### Crystals of space group C2/m: shear modulus and Debye temperature

The table holds calculated shear modulus and Debye temperature. It covers 14 crystals of space group C2/m. The calculations used SevenNet-l3i5 in SevenNet.

```
crystal,shear modulus (GPa),elastic Debye temperature (K)
Ba2SO5,11.10,203
FeRu5Sn6,36.22,250
Ca2ZrTiO6,81.74,632
Ni2PdPt,63.33,312
Hf5S2N5,70.32,366
Ti4NbN5,132.15,731
TlAu7O4,7.34,99
Cs4TlF5,10.34,158
NiPt2Ir2,82.98,286
ZrHfO4,41.91,354
LiCuO2,37.21,456
Nb2As3,40.71,298
Hg4SeS3,14.77,153
Ba3CdFe2O6,44.49,351
```

There is a positive tendency. Where the shear modulus is higher, the Debye temperature is mostly higher too. Not every pair fits. For NiPt2Ir2 the shear modulus is 82.98 GPa and the Debye temperature is 286 K. For LiCuO2 they are 37.21 GPa and 456 K. The Debye temperature of NiPt2Ir2 is lower, although its shear modulus is higher. Ca2ZrTiO6 and NiPt2Ir2 have nearly the same shear modulus: 81.74 GPa and 82.98 GPa. Their Debye temperature differs clearly: 632 K and 286 K.